Calculated values of density and volume per atom across crystals of space group P6/mmm

Using PBE as implemented in VASP, we computed the density and volume per atom of 14 crystals of space group P6/mmm. The table below summarizes these values. No calculation is needed for the mean atomic mass, which follows from the formula of each crystal.

| crystal | mean atomic mass (u) | density (g/cm³) | volume per atom (Å³) |
|---|---|---|---|
| LiH3 | 2.49 | 0.3 | 13.63 |
| La3N | 107.68 | 6.5 | 27.63 |
| LaO4 | 40.58 | 5.7 | 11.86 |
| WI6 | 135.03 | 5.7 | 39.68 |
| Bi6O | 181.41 | 8.9 | 33.82 |
| LiS3 | 25.78 | 2.0 | 20.93 |
| Ga2GeO2 | 48.81 | 3.7 | 22.10 |
| Si2Sb5Se | 92.99 | 5.5 | 27.91 |
| YPt3F2 | 118.69 | 11.7 | 16.89 |
| Sc3ZrF2 | 44.01 | 4.2 | 17.34 |
| LiGe2P3 | 40.85 | 3.3 | 20.78 |
| Sc4Mo | 55.15 | 3.8 | 23.83 |
| Si6C | 25.79 | 2.5 | 16.87 |
| LiWS3 | 57.39 | 5.1 | 18.78 |

The values of the volume per atom span from 11.86 Å³, found for LaO4, to 39.68 Å³, found for WI6. Crystals with a higher mean atomic mass tend to have a larger volume per atom as well. An exception is YPt3F2: its mean atomic mass is higher than that of Ga2GeO2 (118.69 u against 48.81 u), yet its volume per atom is smaller (16.89 Å³ against 22.10 Å³). Sc3ZrF2 and LiS3 likewise do not follow the pattern: with a mean atomic mass of 44.01 u, Sc3ZrF2 lies above LiS3 at 25.78 u, but the volume per atom of Sc3ZrF2, 17.34 Å³, is smaller than the 20.93 Å³ found for LiS3.